This table gives calculated maximum shift of a host atom, density of states near the Fermi level and outward shift of the neighbours for 12 point defects in crystals that contain selenium. The method is rev-vdW-DF2, and the program is VASP.

| crystal | crystal structure | defect | max. shift of a host atom (Å) | DOS within 0.4 eV of the Fermi level (states/eV per atom) | mean outward shift of neighbours (Å) |
|---|---|---|---|---|---|
| NbWMo2Se8 | P-6m2 | W-on-Se antisite (site 4 of 4), cell of 36 atoms | 0.2 | 0.36 | -0.205 |
| Pt3Te2Se2S2 | P3m1 | Pt-on-Te antisite (site 2 of 2), cell of 36 atoms | 0.2 | 0.30 | -0.092 |
| NbMoSe2S2 | P-6m2 | Se vacancy, cell of 23 atoms | 0.0 | 0.52 | -0.044 |
| TaMoSe2S2 | P-6m2 | Mo vacancy, cell of 23 atoms | 0.0 | 0.67 | -0.029 |
| TiMoSe2S2 | P3m1 | Se vacancy (next to 3 Mo), cell of 23 atoms | 0.0 | 0.44 | -0.027 |
| VMoSe2S2 | P3m1 | Mo vacancy, cell of 23 atoms | 0.1 | 0.61 | -0.019 |
| Pt3Se4S2 | C2/m | Se-on-S antisite, cell of 27 atoms | 0.0 | 0.25 | 0.017 |
| TaWSe2S2 | P3m1 | W vacancy, cell of 23 atoms | 0.1 | 0.65 | 0.021 |
| HfTiSe2S2 | P2/m | Se-on-S antisite, cell of 24 atoms | 0.0 | 0.25 | 0.038 |
| Ta2PdSe6 | C2/m | Pd-on-Ta antisite, cell of 27 atoms | 0.2 | 0.29 | 0.051 |
| NiTeSe | P3m1 | Te vacancy, cell of 26 atoms | 0.1 | 0.58 | 0.092 |
| NbWTeSe3 | P3m1 | Te-on-Nb antisite, cell of 24 atoms | 0.2 | 0.32 | 0.180 |

The outward shift of the neighbours does not follow the density of states near the Fermi level in any clear way within this set. Among the 5 crystals that contain molybdenum, the mean outward shift of the neighbours is -0.065 Å. The other crystals give a mean of 0.044 Å.